This table gathers 11 phosphorus-doped crystals that contain carbon and gives the change in volume per atom and distance to the site's neighbours of each, as PET-OMat-S predicts them in UPET 0.3.1.

| crystal | crystal structure | defect | change in volume (%) | mean distance to neighbours (Å) |
|---|---|---|---|---|
| Hf3CN2 | Immm | P-doped, cell of 30 atoms | 3.033 | 2.4477 |
| HfTaC2 | P4/mmm | P-doped, cell of 32 atoms | 2.868 | 2.4452 |
| Si2Ge9C | P3m1 | P-doped, cell of 36 atoms | 0.049 | 2.4155 |
| WC | WC type | P-doped, cell of 36 atoms | 2.268 | 2.3228 |
| TiSi3C4 | P3m1 | P-doped, cell of 32 atoms | 3.307 | 2.2584 |
| Si7Ge2SnC6 | Pm | P-doped, cell of 32 atoms | 0.042 | 1.9187 |
| SiC | C2/m | P-doped, cell of 72 atoms | −0.266 | 1.9061 |
| Si3GeC2 | Cm | P-doped, cell of 24 atoms | −0.062 | 1.8780 |
| Si5SnC6 | Pm | P-doped, cell of 24 atoms | −1.073 | 1.8653 |
| Si3SnC4 | P-43m | P-doped, cell of 32 atoms | −3.573 | 1.8391 |
| C | I4_1/amd | P-doped, −1% biaxial strain in the (001) plane, cell of 32 atoms | 1.612 | 1.6918 |

Between P-doped Si3SnC4, at −3.573 %, and P-doped TiSi3C4, at 3.307 %, lie the changes in volume per atom of all the other crystals. Crystals with a larger change in volume per atom mostly have a larger distance to the site's neighbours as well. Compare P-doped C with P-doped SiC. The change in volume per atom is larger for P-doped C, 1.612 % against −0.266 %, and still the distance to the site's neighbours of P-doped C is smaller: 1.6918 Å against 1.9061 Å. A further counterexample comes from P-doped TiSi3C4 and P-doped HfTaC2. P-doped TiSi3C4 carries the larger change in volume per atom (3.307 % against 2.868 %), and still its distance to the site's neighbours comes out smaller, at 2.2584 Å compared with 2.4452 Å for P-doped HfTaC2. On average, the change in volume per atom comes to −1.535 % for the 3 crystals that contain tin and to 1.601 % for the rest.